Using PBEsol in GPAW, we computed the mean nearest-neighbour distance, basal-plane product of resistivity and mean free path and density of 10 crystals of space group R-3m. The table summarizes what came out.

```json
[
  {"crystal": "Ti2Mo3", "mean nearest-neighbour distance (Å)": 2.659, "basal-plane product of resistivity and mean free path (×10⁻¹⁶ Ω m²)": 11.3, "density (g/cm³)": 8.309},
  {"crystal": "TiW4", "mean nearest-neighbour distance (Å)": 2.706, "basal-plane product of resistivity and mean free path (×10⁻¹⁶ Ω m²)": 10.3, "density (g/cm³)": 16.709},
  {"crystal": "ZrTiC2", "mean nearest-neighbour distance (Å)": 2.222, "basal-plane product of resistivity and mean free path (×10⁻¹⁶ Ω m²)": 29.8, "density (g/cm³)": 5.985},
  {"crystal": "MoB2", "mean nearest-neighbour distance (Å)": 1.928, "basal-plane product of resistivity and mean free path (×10⁻¹⁶ Ω m²)": 10.0, "density (g/cm³)": 7.228},
  {"crystal": "NiRu", "mean nearest-neighbour distance (Å)": 2.557, "basal-plane product of resistivity and mean free path (×10⁻¹⁶ Ω m²)": 4.4, "density (g/cm³)": 11.023},
  {"crystal": "TiNbC2", "mean nearest-neighbour distance (Å)": 2.179, "basal-plane product of resistivity and mean free path (×10⁻¹⁶ Ω m²)": 10.1, "density (g/cm³)": 6.538},
  {"crystal": "TiNbSi2", "mean nearest-neighbour distance (Å)": 2.524, "basal-plane product of resistivity and mean free path (×10⁻¹⁶ Ω m²)": 12.3, "density (g/cm³)": 5.027},
  {"crystal": "Li3In2", "mean nearest-neighbour distance (Å)": 2.822, "basal-plane product of resistivity and mean free path (×10⁻¹⁶ Ω m²)": 15.0, "density (g/cm³)": 4.519},
  {"crystal": "TiNbGe2", "mean nearest-neighbour distance (Å)": 2.568, "basal-plane product of resistivity and mean free path (×10⁻¹⁶ Ω m²)": 12.5, "density (g/cm³)": 6.924},
  {"crystal": "TaNbC2", "mean nearest-neighbour distance (Å)": 2.218, "basal-plane product of resistivity and mean free path (×10⁻¹⁶ Ω m²)": 7.4, "density (g/cm³)": 11.275}
]
```

In most rows, a higher density is paired with a smaller basal-plane product of resistivity and mean free path. Treat this as a tendency, not a rule. When Ti2Mo3 and TiNbC2 are compared, the tendency is reversed: Ti2Mo3 has the higher density, 8.309 g/cm³ against 6.538 g/cm³, yet its basal-plane product of resistivity and mean free path is larger, 11.3 ×10⁻¹⁶ Ω m² against 10.1 ×10⁻¹⁶ Ω m². Of the crystals listed, ZrTiC2 has the largest basal-plane product of resistivity and mean free path (29.8 ×10⁻¹⁶ Ω m²) and NiRu has the smallest basal-plane product of resistivity and mean free path (4.4 ×10⁻¹⁶ Ω m²). A clean group trend appears in TiNbC2 10.1 ×10⁻¹⁶ Ω m², TiNbSi2 12.3 ×10⁻¹⁶ Ω m², TiNbGe2 12.5 ×10⁻¹⁶ Ω m²: as one element moves down its group, the basal-plane product of resistivity and mean free path rises step by step.